### Crystals of space group R-3m and their calculated maximum atomic orbital moment, net spin moment per atom and density of states near the Fermi level

Calculations with PBEsol+SOC in VASP 6.6.1 have given us the maximum atomic orbital moment, net spin moment per atom and density of states near the Fermi level of 8 crystals of space group R-3m, which are set out in the table below. Structural relaxation had already been carried out with PBEsol before these values were calculated. The column for mean atomic mass is derived from the formulas alone and required no calculation.

| crystal | max. orbital moment of an atom (μB) | net moment per atom (μB) | mean atomic mass (u) | DOS within 0.2 eV of the Fermi level (states/eV per atom) |
|---|---|---|---|---|
| MnFe | 0.00 | 0.11 | 55.4 | 1.598 |
| Ga2Fe4Co | 0.05 | 1.23 | 60.3 | 0.796 |
| In2Fe4Co | 0.06 | 1.44 | 73.1 | 0.662 |
| CoPd | 0.10 | 1.07 | 82.7 | 1.085 |
| CoAg | 0.09 | 0.85 | 83.4 | 1.145 |
| Gd2C | 0.01 | 5.06 | 108.8 | 0.699 |
| CoW | 0.04 | 0.21 | 121.4 | 1.115 |
| NiAu | 0.05 | 0.20 | 127.8 | 1.297 |

Looking across the table, the density of states near the Fermi level and the net spin moment per atom mostly move in opposite directions, so that a higher density of states near the Fermi level usually comes with a smaller net spin moment per atom. Against this trend, CoAg combines a higher density of states near the Fermi level than CoW (1.145 states/eV per atom versus 1.115 states/eV per atom) with a net spin moment per atom that is larger (0.85 μB versus 0.21 μB). The highest density of states near the Fermi level in the table belongs to MnFe (1.598 states/eV per atom), and the lowest to In2Fe4Co (0.662 states/eV per atom).